This table lists the lattice parameter b, lattice parameter c, density and band gap of 6 crystals of space group P-1 that contain arsenic. All values were calculated with PBE in the unnamed code.

| crystal | b (Å) | c (Å) | density (g/cm³) | band gap (eV) |
|---|---|---|---|---|
| LaMnFeIr2As12 | 7.3608 | 7.3656 | 8.270 | 0.38 |
| LaMnCrIr2As12 | 7.4304 | 7.4398 | 8.041 | 0.00 |
| LaMnCuIr2As12 | 7.4559 | 7.4651 | 8.025 | 0.00 |
| In2AsO5 | 6.5838 | 7.0979 | 5.732 | 1.60 |
| Li2BiAsF12 | 5.5255 | 9.2719 | 3.830 | 2.83 |
| Li2BiAsCl12 | 6.8332 | 11.2494 | 2.881 | 0.45 |

Li2BiAsCl12 has the largest lattice parameter c in the table, at 11.2494 Å. In2AsO5 has the smallest lattice parameter c, at 7.0979 Å. Compare the lattice parameter c with the density. On the whole, a larger lattice parameter c comes with a lower density. Compare LaMnCrIr2As12 with In2AsO5. The lattice parameter c is 7.4398 Å for LaMnCrIr2As12 and 7.0979 Å for In2AsO5. By the tendency, you would expect the opposite of what we find: the density of LaMnCrIr2As12 is higher, 8.041 g/cm³ against 5.732 g/cm³. The 3 crystals that contain lanthanum have a mean lattice parameter c of 7.4235 Å. For the others the mean is 9.2064 Å.